### Crystals that contain cobalt: Young's modulus and maximum zone-centre phonon frequency without LO shift

Using PET-OMat-S as implemented in UPET 0.3.1, we obtain the Young's modulus and maximum zone-centre phonon frequency without LO shift of 10 crystals that contain cobalt, shown in the table.

```
crystal	structure	Young's modulus (GPa)	max. phonon at Γ, no LO shift (cm⁻¹)
Co2IrRuSi8	R3m	133	352
CoPd5Ge3	Amm2	110	260
LaMnCoGe2	I-4m2	127	270
Li2TaCo3O8	R-3m	162	703
LuMnCoO4	R3m	150	664
Na2FeCoAs2	P-4m2	71	280
CoW15	Pm-3m	335	214
CdCo2O3	P3m1	68	549
Cr2CoPd	P4/mmm	279	281
Co2NiCu	P-6m2	199	279
```

Across the table, the Young's modulus does not follow the maximum zone-centre phonon frequency without LO shift in any clear way. The Young's modulus separates Na2FeCoAs2 (71 GPa) clearly from Co2NiCu (199 GPa), even though their values of maximum zone-centre phonon frequency without LO shift are nearly equal at 280 cm⁻¹ and 279 cm⁻¹.